### Computed values for crystals of four elements: density and volume per atom

Below, the density and volume per atom of 11 crystals of four elements are shown. These values were obtained from MACE-MPA-0 calculations in MACE. No calculation gives the mean atomic mass. It is read from the formula. Whether each of these crystals can actually be made is not shown by such calculations. Some are known only on paper.

```
crystal,structure,density (g/cm³),mean atomic mass (u),volume per atom (Å³)
YTaZnRe,F-43m,12.1,130.4,17.8
Ti2TaCo8W,P3m1,10.4,77.7,12.4
Pd3Pt2Ge2Sn3,P3m1,9.7,121.1,20.8
LuBi2BrO4,P4/mmm,8.8,92.1,17.3
Lu2ScTiO6,I4/m,7.6,53.9,11.7
TlGe2AsN4,I-4,7.0,60.1,14.3
La3Ni2B2N3,I4/mmm,7.0,59.8,14.3
Zr3Ti3In2C2,P-4m2,6.5,67.1,17.2
SrCaTi2O6,Pmm2,4.3,31.9,12.2
Al2GaBN4,P3m1,4.1,23.8,9.7
ZrHfSi2O8,P1,2.8,37.8,22.5
```

When the crystals are compared, a higher density is usually matched by a higher mean atomic mass. Lu2ScTiO6 is an exception. Its density is higher than that of Zr3Ti3In2C2 (7.6 g/cm³ against 6.5 g/cm³). Yet its mean atomic mass, 53.9 u, is lower than that of Zr3Ti3In2C2, 67.1 u. Zr3Ti3In2C2 is less dense than Lu2ScTiO6, although its atoms are heavier. This is explained by the room they take up. The volume per atom is 17.2 Å³ for Zr3Ti3In2C2, against 11.7 Å³ for Lu2ScTiO6. Since density is mean atomic mass divided by volume per atom, the larger volume accounts for the difference. At the top of the range in density stands YTaZnRe, with 12.1 g/cm³. At the bottom stands ZrHfSi2O8, with 2.8 g/cm³.